Crystals of three elements and their calculated density of states near the Fermi level, Fermi velocity, net spin moment per atom and degree of spin polarisation near the Fermi level

In this experiment the density of states near the Fermi level, Fermi velocity, net spin moment per atom and degree of spin polarisation near the Fermi level of 6 crystals of three elements were computed with RPBE, and GPAW was used for all runs. The table collects the results.

```
crystal	structure	DOS within 0.2 eV of the Fermi level (states/eV per atom)	mean Fermi velocity (×10⁵ m/s)	net moment per atom (μB)	degree of spin polarisation (%)
TiInAs2	P3m1	0.703	1.51	0.24	79.0
Co2AgSn	F-43m	1.319	2.17	0.75	72.5
Mn2TeO	P3m1	0.592	2.84	2.20	41.9
HfRuN2	P4/mmm	0.693	3.24	0.13	40.8
HfCrN2	P4/mmm	0.365	5.45	0.75	34.3
HfCoSi	half-Heusler	1.317	1.82	0.28	34.0
```

In the density of states near the Fermi level column, the top value is found for Co2AgSn and the bottom value for HfCrN2, 1.319 states/eV per atom and 0.365 states/eV per atom respectively. The Fermi velocity and the density of states near the Fermi level move mostly in opposite directions: a higher Fermi velocity usually goes with a lower density of states near the Fermi level. Co2AgSn and TiInAs2 go against this tendency: Co2AgSn has the higher Fermi velocity (2.17 ×10⁵ m/s against 1.51 ×10⁵ m/s), yet its density of states near the Fermi level is higher, 1.319 states/eV per atom against 0.703 states/eV per atom.